Substitution energy, change in volume per atom and maximum gap near the Fermi level in a set of point defects in crystals that contain sulfur

The table below lists the substitution energy, change in volume per atom and maximum gap near the Fermi level of 6 point defects in crystals that contain sulfur, as calculated with PBEsol in VASP.

| crystal | crystal structure | defect | substitution energy (eV) | change in volume (%) | max. gap near the Fermi level (eV) |
|---|---|---|---|---|---|
| SnSO | P2_13 | Ta-doped, cell of 24 atoms | -3.2 | 1.110 | 0.3 |
| TiSn3SeS7 | Cm | In-doped, cell of 24 atoms | 0.5 | -0.490 | 0.3 |
| Cd2SeS | P3m1 | P-doped, cell of 36 atoms | 2.1 | -0.780 | 0.5 |
| Au3AsS3 | R3c | Zn-doped, cell of 28 atoms | 0.4 | -1.566 | 0.9 |
| MgPbSeS | R3m | Ga-doped, cell of 28 atoms | 0.8 | -1.892 | 0.5 |
| SnS2 | I4_1/amd | Rh-doped, cell of 24 atoms | 0.1 | -2.080 | 1.0 |

The 3 crystals that contain selenium have a mean maximum gap near the Fermi level of 0.4 eV, while the others have one of 0.7 eV. The maximum gap near the Fermi level and the change in volume per atom tend to move in opposite directions: where the maximum gap near the Fermi level is larger, the change in volume per atom is usually smaller. Not every pair follows this pattern. For Zn-doped Au3AsS3 the maximum gap near the Fermi level is 0.9 eV and for Ga-doped MgPbSeS it is 0.5 eV, so Zn-doped Au3AsS3 has the larger maximum gap near the Fermi level, yet the change in volume per atom of Zn-doped Au3AsS3, -1.566 %, is larger than the -1.892 % of Ga-doped MgPbSeS. Here the defects are neutral, and the energies are for atoms exchanged with the pure elements.